The lattice thermal conductivity at 300 K, Grüneisen parameter and longitudinal speed of sound of 7 crystals of space group P-43m that contain antimony were computed at the PBEsol level with VASP. The table below collects the results.

| crystal | lattice thermal conductivity at 300 K (W/(m K)) | Grüneisen parameter at 300 K | longitudinal speed of sound (km/s) |
|---|---|---|---|
| Ga3InSb4 | 14.42 | 0.7 | 3.886 |
| In4SbP3 | 16.62 | 0.6 | 4.325 |
| Al3InSb4 | 16.63 | 0.5 | 4.308 |
| Ga4SbP3 | 27.93 | 0.7 | 5.362 |
| Ga4SbAs3 | 23.21 | 0.8 | 4.624 |
| Al4SbP3 | 32.22 | 0.5 | 6.587 |
| B4SbP3 | 156.26 | 0.8 | 8.860 |

Crystals with a higher longitudinal speed of sound mostly had a higher lattice thermal conductivity at 300 K as well. Against this tendency, the lattice thermal conductivity at 300 K of In4SbP3 (16.62 W/(m K)) was lower than that of Al3InSb4 (16.63 W/(m K)), even though its longitudinal speed of sound was higher (4.325 km/s against 4.308 km/s).